Crystals that contain nitrogen and their mean nearest-neighbour distance and elastic constant C11

This table covers 11 crystals that contain nitrogen. Their mean nearest-neighbour distance and elastic constant C11 were calculated with MACE-MPA-0 using MACE.

| crystal | structure | mean nearest-neighbour distance (Å) | C11 (GPa) |
|---|---|---|---|
| ScGaN2O8 | P-4 | 1.4776 | 64 |
| HgSiSbN | P3m1 | 2.1011 | 86 |
| MgTiN2 | P3m1 | 2.0324 | 214 |
| Al2Ga4PN5 | P3m1 | 1.9660 | 225 |
| Ge5SnN8 | R-3m | 1.9678 | 389 |
| Zr2TiVN4 | P4mm | 2.0940 | 396 |
| TaNbN2 | P4/mmm | 2.2241 | 401 |
| Zr2HfTaN4 | P4mm | 2.2290 | 436 |
| ZrHfTiN3 | I4mm | 2.1957 | 443 |
| Hf3NbN4 | P4/mmm | 2.2160 | 449 |
| HfWMo2N4 | P3m1 | 2.1994 | 514 |

- In most cases, a crystal whose elastic constant C11 is higher also has a larger mean nearest-neighbour distance.
- Against the trend, Ge5SnN8 combines a higher elastic constant C11 than HgSiSbN (389 GPa versus 86 GPa) with a smaller mean nearest-neighbour distance (1.9678 Å versus 2.1011 Å).
- The mean nearest-neighbour distance ranges from 1.4776 Å for ScGaN2O8 to 2.2290 Å for Zr2HfTaN4.